Surface energy, mean nearest-neighbour distance, work function and density of states near the Fermi level of films that contain gold

This table covers 17 films that contain gold. For each, the surface energy, mean nearest-neighbour distance, work function and density of states near the Fermi level were computed with PBEsol. Quantum ESPRESSO was used.

```json
[
  {"crystal": "AuPt3(001)", "crystal structure": "C2/c", "film": "4.6 Å", "surface energy (J/m²)": 1.6, "mean nearest-neighbour distance (Å)": 2.72, "work function (eV)": 5.79, "DOS within 0.2 eV of the Fermi level (states/eV per atom)": 1.440},
  {"crystal": "AuPt(101)", "crystal structure": "P4/mmm", "film": "6.4 Å", "surface energy (J/m²)": 1.7, "mean nearest-neighbour distance (Å)": 2.69, "work function (eV)": 5.26, "DOS within 0.2 eV of the Fermi level (states/eV per atom)": 1.064},
  {"crystal": "CuAu3(111)", "crystal structure": "Cu3Au type", "film": "6.9 Å", "surface energy (J/m²)": 1.1, "mean nearest-neighbour distance (Å)": 2.75, "work function (eV)": 5.25, "DOS within 0.2 eV of the Fermi level (states/eV per atom)": 0.435},
  {"crystal": "TiAu4(100)", "crystal structure": "I4/m", "film": "9.7 Å", "surface energy (J/m²)": 1.9, "mean nearest-neighbour distance (Å)": 2.75, "work function (eV)": 5.12, "DOS within 0.2 eV of the Fermi level (states/eV per atom)": 0.624},
  {"crystal": "AuW(110)", "crystal structure": "CsCl type", "film": "4.5 Å", "surface energy (J/m²)": 1.5, "mean nearest-neighbour distance (Å)": 2.69, "work function (eV)": 5.07, "DOS within 0.2 eV of the Fermi level (states/eV per atom)": 1.557},
  {"crystal": "Mn2CoAu(110)", "crystal structure": "P4/mmm", "film": "8.4 Å", "surface energy (J/m²)": 1.9, "mean nearest-neighbour distance (Å)": 2.49, "work function (eV)": 4.68, "DOS within 0.2 eV of the Fermi level (states/eV per atom)": 0.612},
  {"crystal": "VZn2Au(110)", "crystal structure": "P4/mmm", "film": "5.8 Å", "surface energy (J/m²)": 1.5, "mean nearest-neighbour distance (Å)": 2.59, "work function (eV)": 4.64, "DOS within 0.2 eV of the Fermi level (states/eV per atom)": 0.594},
  {"crystal": "Ni6Cu2AuSn3(10-10)", "crystal structure": "P-3m1", "film": "3.6 Å", "surface energy (J/m²)": 1.7, "mean nearest-neighbour distance (Å)": 2.42, "work function (eV)": 4.48, "DOS within 0.2 eV of the Fermi level (states/eV per atom)": 0.629},
  {"crystal": "AuSb2(001)", "crystal structure": "Pa-3", "film": "13.3 Å", "surface energy (J/m²)": 0.5, "mean nearest-neighbour distance (Å)": 2.73, "work function (eV)": 4.47, "DOS within 0.2 eV of the Fermi level (states/eV per atom)": 0.391},
  {"crystal": "GaAu(100)", "crystal structure": "Pnma", "film": "6.1 Å", "surface energy (J/m²)": 1.0, "mean nearest-neighbour distance (Å)": 2.59, "work function (eV)": 4.45, "DOS within 0.2 eV of the Fermi level (states/eV per atom)": 0.355},
  {"crystal": "AuSn4(001)", "crystal structure": "Ccce", "film": "9.8 Å", "surface energy (J/m²)": 0.6, "mean nearest-neighbour distance (Å)": 2.78, "work function (eV)": 4.38, "DOS within 0.2 eV of the Fermi level (states/eV per atom)": 0.450},
  {"crystal": "ZnAu(10-10)", "crystal structure": "NiAs type", "film": "10.2 Å", "surface energy (J/m²)": 0.7, "mean nearest-neighbour distance (Å)": 2.58, "work function (eV)": 4.30, "DOS within 0.2 eV of the Fermi level (states/eV per atom)": 0.173},
  {"crystal": "MgAu(110)", "crystal structure": "CsCl type", "film": "18.4 Å", "surface energy (J/m²)": 1.0, "mean nearest-neighbour distance (Å)": 2.80, "work function (eV)": 4.14, "DOS within 0.2 eV of the Fermi level (states/eV per atom)": 0.317},
  {"crystal": "Hf2Au(001)", "crystal structure": "I4/mmm", "film": "5.8 Å", "surface energy (J/m²)": 2.9, "mean nearest-neighbour distance (Å)": 2.89, "work function (eV)": 4.04, "DOS within 0.2 eV of the Fermi level (states/eV per atom)": 1.978},
  {"crystal": "YAuPb(110)", "crystal structure": "half-Heusler", "film": "11.9 Å", "surface energy (J/m²)": 1.2, "mean nearest-neighbour distance (Å)": 2.88, "work function (eV)": 3.97, "DOS within 0.2 eV of the Fermi level (states/eV per atom)": 0.457},
  {"crystal": "In4Au(001)", "crystal structure": "Ccce", "film": "9.6 Å", "surface energy (J/m²)": 0.7, "mean nearest-neighbour distance (Å)": 2.77, "work function (eV)": 3.90, "DOS within 0.2 eV of the Fermi level (states/eV per atom)": 0.367},
  {"crystal": "LaAu2(10-11)", "crystal structure": "P6/mmm", "film": "10.8 Å", "surface energy (J/m²)": 0.8, "mean nearest-neighbour distance (Å)": 2.85, "work function (eV)": 3.28, "DOS within 0.2 eV of the Fermi level (states/eV per atom)": 0.786}
]
```

Of all entries, the density of states near the Fermi level of Hf2Au(001) is highest (1.978 states/eV per atom). That of ZnAu(10-10) is lowest (0.173 states/eV per atom). On the whole, the density of states near the Fermi level is higher in crystals whose surface energy is higher. The trend is not without exceptions. Against this tendency, the density of states near the Fermi level of TiAu4(100) (0.624 states/eV per atom) is lower than that of AuW(110) (1.557 states/eV per atom), although TiAu4(100) has a higher surface energy (1.9 J/m² against 1.5 J/m²).